Density, minimum direct gap, maximum zone-centre phonon frequency without LO shift and minimum optical phonon frequency across a set of crystals of space group R-3

None of the values in this table are measured. The density, minimum direct gap, maximum zone-centre phonon frequency without LO shift and minimum optical phonon frequency of these 18 crystals of space group R-3 come from r2SCAN calculations carried out in the unnamed plane-wave code.

| crystal | density (g/cm³) | minimum direct gap (eV) | max. phonon at Γ, no LO shift (cm⁻¹) | min. optical phonon at Γ (cm⁻¹) |
|---|---|---|---|---|
| TaNbAg2O6 | 8.025 | 1.98 | 906.80 | -128 |
| CaLa2SiO6 | 5.929 | 4.78 | 736.80 | 85 |
| MgSiO3 | 3.805 | 7.21 | 797.10 | 289 |
| LiAuF6 | 5.440 | 2.66 | 626.97 | 126 |
| Al2S3 | 2.821 | 2.89 | 455.98 | 171 |
| La2ZnSiO6 | 6.896 | 4.80 | 761.18 | 56 |
| KNbO3 | 3.933 | 4.50 | 787.64 | 117 |
| Y2CdSiO6 | 5.919 | 4.71 | 738.35 | 133 |
| MgSnB2O6 | 4.515 | 4.77 | 1247.10 | 218 |
| CdGeO3 | 6.834 | 2.49 | 704.03 | 114 |
| CdPbO3 | 8.720 | 0.31 | 547.30 | 90 |
| MgSiSe3 | 4.516 | 1.40 | 393.20 | 107 |
| ScAlO3 | 3.971 | 5.12 | 709.15 | 237 |
| Al3GaO6 | 4.425 | 5.81 | 742.14 | 179 |
| BaTiO3 | 5.383 | 4.02 | 692.04 | 110 |
| MgHfSe3 | 6.095 | 2.12 | 234.85 | 63 |
| C | 3.546 | 5.02 | 1284.14 | 730 |
| Ba2LaSbO6 | 6.486 | 4.91 | 721.20 | 35 |

A higher minimum optical phonon frequency usually goes with a lower density in this table. This is a tendency, and it has exceptions. CdPbO3 and Ba2LaSbO6 run against this: CdPbO3 has the higher minimum optical phonon frequency (90 cm⁻¹ against 35 cm⁻¹), yet its density is higher (8.720 g/cm³ against 6.486 g/cm³). Averaged over the 3 crystals that contain cadmium, the density is 7.158 g/cm³, compared with 5.052 g/cm³ for the remaining ones. The density runs from 2.821 g/cm³ for Al2S3 up to 8.720 g/cm³ for CdPbO3.

Whenever the phonon table shows a negative frequency, keep in mind that it is really an imaginary one. Its presence means that this form of the structure is not stable.